### Shear modulus, elastic constant C13 and Debye temperature of crystals of three elements

Using PET-OMAD-S in UPET 0.3.1, shear modulus, elastic constant C13 and Debye temperature were calculated for 10 crystals of three elements, and the table gives the results.

| crystal | structure | shear modulus (GPa) | C13 (GPa) | elastic Debye temperature (K) |
|---|---|---|---|---|
| K4PbTe3 | I4/mcm | 8 | 14 | 135 |
| GaAlN2 | I-42d | 107 | 145 | 708 |
| CoPtO2 | R-3m | 104 | 174 | 458 |
| Cu3AgRu4 | R-3m | 76 | 130 | 372 |
| SrAl2Si2 | P-3m1 | 35 | 32 | 405 |
| KAuTe | P6_3/mmc | 15 | 12 | 163 |
| Cu2AgRu | P3m1 | 52 | 103 | 314 |
| NaSnN | P6_3mc | 41 | 9 | 363 |
| AlIn3P4 | P-4m2 | 33 | 56 | 320 |
| ZrHf2N4 | R3m | 122 | 109 | 513 |

Crystals with a higher shear modulus mostly have a higher elastic constant C13 as well, though not without exceptions. Compare NaSnN with K4PbTe3: NaSnN has the higher shear modulus, 41 GPa against 8 GPa, and still its elastic constant C13 (9 GPa) is lower than that of K4PbTe3 (14 GPa). In ZrHf2N4 versus CoPtO2 the tendency breaks down too. Although ZrHf2N4 has the higher shear modulus, at 122 GPa against 104 GPa, the elastic constant C13 of ZrHf2N4 (109 GPa) is lower than that of CoPtO2 (174 GPa). At the top of the range, CoPtO2 reaches an elastic constant C13 of 174 GPa. At the bottom stands NaSnN with 9 GPa.